For 12 films that contain nitrogen, the ionisation energy and electron affinity were calculated with PBEsol using SIESTA 5.4.2, and the results are collected in the table below.

```
crystal          crystal structure                     film  ionisation energy (eV)  electron affinity (eV)
LaY2N3(001)                      –  15 Å, La at the surface                     1.6                   1.575
Y2AlGaN4(010)                   Cm                    8.7 Å                     3.4                   1.833
MgSiN2(110)                  I-42d                   11.4 Å                     5.2                   2.474
Sc2GaN3(110)                I4/mmm                    6.6 Å                     3.7                   2.504
YN(001)                          –   15 Å, Y at the surface                     3.0                   2.898
Sc4InN5(110)                I4/mmm                    9.0 Å                     3.7                   2.927
Sc3GaIn2N6(010)               C2/m                    9.6 Å                     3.9                   3.239
ScInN2(11-20)                 R-3m                    8.1 Å                     3.8                   3.746
Zn2NCl(010)                 Pna2_1                   10.9 Å                     6.2                   3.849
In4As2PN(11-20)                R3m                   10.2 Å                     4.9                   4.500
B4As3N(110)                      –   14 Å, N at the surface                     4.7                   4.710
B4PN3(010)                      Cm                    3.9 Å                     5.4                   4.972
```

Taken as a whole, the table suggests that a higher ionisation energy usually accompanies a larger electron affinity. One departure from the trend involves ScInN2(11-20) and MgSiN2(110). The electron affinity is 3.746 eV for ScInN2(11-20) and 2.474 eV for MgSiN2(110), whereas the ionisation energy is 3.8 eV and 5.2 eV respectively, so the ionisation energy of ScInN2(11-20) is lower despite its larger electron affinity.